For 8 point defects in crystals that contain calcium, the table lists maximum gap near the Fermi level and maximum atomic spin moment. These are calculated values, obtained with LDA in VASP 6.6.1. I should mention that the crystal structures were relaxed beforehand with r2SCAN, not with the method used here.

| crystal | crystal structure | defect | max. gap near the Fermi level (eV) | max. spin moment of an atom (μB) |
|---|---|---|---|---|
| CaCl2O4 | – | Ca vacancy, sheet, cell of 27 atoms | 2.79 | 0.1 |
| CaMoO4 | I4_1/a | Ta-doped, cell of 48 atoms | 3.17 | 0.1 |
| CaGe2O5 | Pbam | In-doped, cell of 32 atoms | 2.64 | 0.2 |
| CaWO4 | I4_1/a | 12.5% Bi | 3.63 | 0.2 |
| CaO | rock salt | As-doped, cell of 32 atoms | 2.16 | 0.3 |
| CaCdC2O6 | R-3 | Ag-doped, cell of 40 atoms | 2.86 | 0.4 |
| CaSO4 | Cmcm | In-doped, cell of 48 atoms | 3.50 | 0.5 |
| Ca2NbBiO6 | Amm2 | W-doped, cell of 40 atoms | 2.20 | 0.5 |

Of all the crystals here, CaWO4 with 12.5% Bi has the largest maximum gap near the Fermi level (3.63 eV) and As-doped CaO the smallest (2.16 eV). I can't see any clear relation between maximum atomic spin moment and maximum gap near the Fermi level in this table.